## Crystals of space group P3m1: mean nearest-neighbour distance and formation energy

In this table, 13 crystals of space group P3m1 appear with their mean nearest-neighbour distance and formation energy. None of the numbers were measured. All were calculated with PBEsol in Quantum ESPRESSO.

| crystal | mean nearest-neighbour distance (Å) | formation energy (eV/atom) |
|---|---|---|
| Ti3Al2RuN2 | 2.228 | -0.94 |
| AlCoCu2 | 2.472 | -0.01 |
| CaLiGaAs2 | 2.564 | -0.76 |
| Si5C3 | 1.885 | 0.49 |
| GaIn5P6 | 2.496 | -0.22 |
| ZnHgO2 | 2.007 | -0.79 |
| YAgTe2 | 2.814 | -0.87 |
| Zr2TaSi3C6 | 1.976 | -0.04 |
| CsHfTlF6 | 2.200 | -3.21 |
| Ge11Sn5 | 2.540 | 0.06 |
| Al4Ni3Cu2Ru | 2.389 | -0.29 |
| Ta3CrMo2N6 | 2.149 | -0.88 |
| GaIn2N3 | 2.047 | -0.15 |

Between mean nearest-neighbour distance and formation energy there is no evident trend across the listed crystals. The largest mean nearest-neighbour distance in the table belongs to YAgTe2, at 2.814 Å, and the smallest to Si5C3, at 1.885 Å.